Crystals that contain boron and their elastic constant C11 and bulk modulus

The following table gathers calculated elastic constant C11 and bulk modulus for 8 crystals that contain boron. The calculations were performed in UPET 0.3.1 at the PET-MAD-S 1.6 level.

```
crystal,C11 (GPa),bulk modulus (GPa)
AlGa4BN6 (P3m1),296,206.8
Sc2BN3 (I4/mmm),224,124.8
GaBAsP (P3m1),176,97.5
MgTiB4 (P6/mmm),429,150.5
TaB2 (P6/mmm),502,250.4
InBAsN (R3m),221,118.2
GaB2P3 (I-4m2),273,135.0
AlGaBAs3 (P3m1),149,80.8
```

In most cases, the crystal with the higher elastic constant C11 of a given pair is also the one with the higher bulk modulus. Compare MgTiB4 with AlGa4BN6: the elastic constant C11 is higher for MgTiB4 (429 GPa, against 296 GPa), whereas the bulk modulus is lower (150.5 GPa, against 206.8 GPa). At 502 GPa, the elastic constant C11 of TaB2 is the highest in the table, whereas that of AlGaBAs3, at 149 GPa, is the lowest.